# Table of lattice parameter a and band gap for crystals of space group R3 that contain chlorine

The data cover 9 crystals of space group R3 that contain chlorine. For each one the table gives the lattice parameter a and band gap. We calculated them with PBEsol, using VASP.

```
crystal      a (Å)  band gap (eV)
Zn2Ge2N3Cl3   5.43            1.3
MnIn2CdCl6    6.68            1.7
Mg2Ge2N3Cl3   5.50            1.8
NaLiMn2Cl6    6.43            2.0
Cd2Ge2N3Cl3   5.63            1.1
Ag3SCl        6.52            0.7
Hg2Ge2N3Cl3   5.64            0.3
MnCdAg2Cl6    6.60            1.4
MnCdAu2Cl6    6.62            1.2
```

Among these crystals, the lattice parameter a of MnIn2CdCl6 is largest, at 6.68 Å. The lattice parameter a of Zn2Ge2N3Cl3 is smallest, at 5.43 Å. In this table, the lattice parameter a says little about the band gap.